Table of electron affinity, minimum direct gap and ionisation energy for films with (110) faces

The table below covers 11 films with (110) faces. For each one it gives the electron affinity, minimum direct gap and ionisation energy as I computed them with r2SCAN in GPAW 26.7.0. All geometries had been relaxed with PBEsol before I ran these calculations.

```
crystal       crystal structure                    film  electron affinity (eV)  minimum direct gap (eV)  ionisation energy (eV)
CsCl(110)             CsCl type                   5.7 Å                    0.53                      5.2                    5.74
CsI(110)              CsCl type                   6.4 Å                    1.00                      4.2                    5.24
RbBr(110)             rock salt                  14.5 Å                    1.24                      4.5                    5.76
SrCaPBr(110)             P4/mmm                  12.3 Å                    2.60                      0.8                    3.39
LuNbO4(110)            I4_1/amd                   7.6 Å                    3.63                      4.1                    7.73
LiAgCl2(110)                  –  7 Å, Ag at the surface                    3.71                      2.9                    6.18
GaBi(110)                     –  9 Å, Bi at the surface                    3.92                      0.4                    4.20
AgGaS2(110)               I-42d                  10.0 Å                    4.08                      2.1                    6.17
GaN(110)            zinc blende                   4.8 Å                    4.13                      2.2                    5.81
BP(110)             zinc blende                   9.6 Å                    5.04                      1.8                    5.78
TiSnSe4(110)               Imma                  10.4 Å                    5.27                      0.7                    5.98
```

The electron affinity ranges from 0.53 eV for CsCl(110) up to 5.27 eV for TiSnSe4(110). The electron affinity and the minimum direct gap run against each other fairly well: a larger electron affinity mostly means a smaller minimum direct gap, with some exceptions. One case that doesn't fit is GaN(110) compared with SrCaPBr(110). The electron affinity of GaN(110) is 4.13 eV and that of SrCaPBr(110) is 2.60 eV, but the minimum direct gap of GaN(110) (2.2 eV) is larger than the 0.8 eV of SrCaPBr(110).